Volume per atom and density in crystals that contain tungsten

Below are 13 crystals that contain tungsten. For each, the table gives volume per atom and density, calculated with PBE+D3(BJ) in the unnamed code.

```
crystal,volume per atom (Å³),density (g/cm³)
W2C (CdI2 type),12.40,16.95
WBrCl3O (P1),24.48,4.37
WS2 (P-6m2),19.12,7.18
WSi2 (P6_222),13.20,10.06
WSi2 (I4/mmm),13.25,10.03
WC (WC type),10.33,15.74
W2B (P4/nmm),12.71,16.48
NiPdIrWMo (Cm),14.27,14.83
W2C (P-3m1),12.38,16.98
WBr2Cl2 (Cmmm),33.82,4.07
WSe2 (Cm),21.74,8.70
NiPdIrWMo (P3m1),14.22,14.88
WS2 (P-3m1),20.30,6.76
```

W2C (P-3m1) has the highest density in the table, at 16.98 g/cm³. WBr2Cl2 has the lowest density, at 4.07 g/cm³. Look at density and volume per atom side by side. A higher density usually comes with a smaller volume per atom.

One exception is W2C (CdI2 type) compared with WC. The density of W2C (CdI2 type) is higher (16.95 g/cm³ against 15.74 g/cm³). Its volume per atom, 12.40 Å³, is still larger than the 10.33 Å³ of WC. Although W2C (CdI2 type) has the larger volume per atom, it is denser than WC. The reason lies in the masses. Atoms in W2C (CdI2 type) weigh 126.6 u on average, those in WC only 97.9 u. Dividing mean atomic mass by volume per atom gives the density. Group the crystals by whether they contain carbon. There are 3 that do, with a mean density of 16.56 g/cm³. The others have a mean of 9.74 g/cm³.